# Table: volume per atom and density for crystals that contain silver

Below are calculated volume per atom and density for 10 crystals that contain silver. The method throughout is r2SCAN, and the code is VASP 6.6.1.

<table>
<tr><th>crystal</th><th>structure</th><th>volume per atom (Å³)</th><th>density (g/cm³)</th></tr>
<tr><td>CsAgO</td><td>Cmcm</td><td>30.1</td><td>4.73</td></tr>
<tr><td>CaAg</td><td>CsCl type</td><td>25.1</td><td>4.90</td></tr>
<tr><td>Ga2AgAuS4</td><td>P222_1</td><td>21.5</td><td>5.53</td></tr>
<tr><td>Al2NiAg</td><td>P-6m2</td><td>14.3</td><td>6.41</td></tr>
<tr><td>ScAgSn</td><td>half-Heusler</td><td>22.7</td><td>6.61</td></tr>
<tr><td>Ag2PdH4</td><td>I4/mmm</td><td>10.7</td><td>7.25</td></tr>
<tr><td>Sc2ZrNbAg4</td><td>Pmm2</td><td>19.1</td><td>7.67</td></tr>
<tr><td>Ag8S</td><td>F-43m</td><td>20.3</td><td>8.13</td></tr>
<tr><td>CoCuAgIr</td><td>P3m1</td><td>13.7</td><td>12.77</td></tr>
<tr><td>Cu2Ag3Pt2</td><td>I4/mmm</td><td>15.0</td><td>13.30</td></tr>
</table>

On the whole, the density goes down as the volume per atom goes up. Expect some exceptions. Take Ag8S (volume per atom 20.3 Å³, density 8.13 g/cm³) and Al2NiAg (volume per atom 14.3 Å³, density 6.41 g/cm³). The first has the larger volume per atom, but its density is higher, which goes against the trend. For Ag8S the atoms take up more room than for Al2NiAg, yet Ag8S is denser. The reason is that its atoms are heavier on average, 99.45 u compared with 55.13 u, and density is mean atomic mass over volume per atom.